Calculations with SevenNet-l3i5, run in SevenNet 0.13.0, supplied the density and volume per atom of the 12 crystals of four elements collected in the table below. The mean atomic mass does not come from the calculations at all but simply from the composition in the formula.

```
crystal             mean atomic mass (u)  density (g/cm³)  volume per atom (Å³)
HfTi2Cr2N5 (R3m)                      45             7.65                   9.7
NbWCN (Pmn2_1)                        76            11.67                  10.8
ScGaIn2N4 (R-3m)                      50             6.97                  11.9
Sc2NiGeN4 (P-6m2)                     35             4.78                  12.0
Mn3CoNiPt (P4mm)                      80            10.04                  13.2
Sr3Cu2PbO6 (Cm)                       58             6.35                  15.1
Al8Cu2PtRu (C2)                       53             5.71                  15.5
GaCoCuSb (Pmc2_1)                     78             8.26                  15.8
SrZrCu4Si4 (P4mm)                     55             5.69                  15.9
TaNbW2Mo2 (Aem2)                     139            13.78                  16.7
Cd3HgPd3Sn (Pm)                      122            10.62                  19.1
GeSb2Te2Se2 (R-3m)                   104             6.20                  27.9
```

The highest density in the table belongs to TaNbW2Mo2, at 13.78 g/cm³, while Sc2NiGeN4 sits at the other end with 4.78 g/cm³. In most cases, the crystals with the higher mean atomic mass are also the ones with the higher density.

The trend does not always hold. SrZrCu4Si4 has a higher mean atomic mass than HfTi2Cr2N5 (55 u against 45 u), yet its density is lower: 5.69 g/cm³ compared with 7.65 g/cm³. The atoms of SrZrCu4Si4 are heavier than those of HfTi2Cr2N5, yet SrZrCu4Si4 comes out less dense. This is entirely down to the room they occupy, a volume per atom of 15.9 Å³ as opposed to 9.7 Å³ for HfTi2Cr2N5. A mean density of 6.50 g/cm³ for the 4 crystals that contain copper stands against 8.96 g/cm³ for all the others.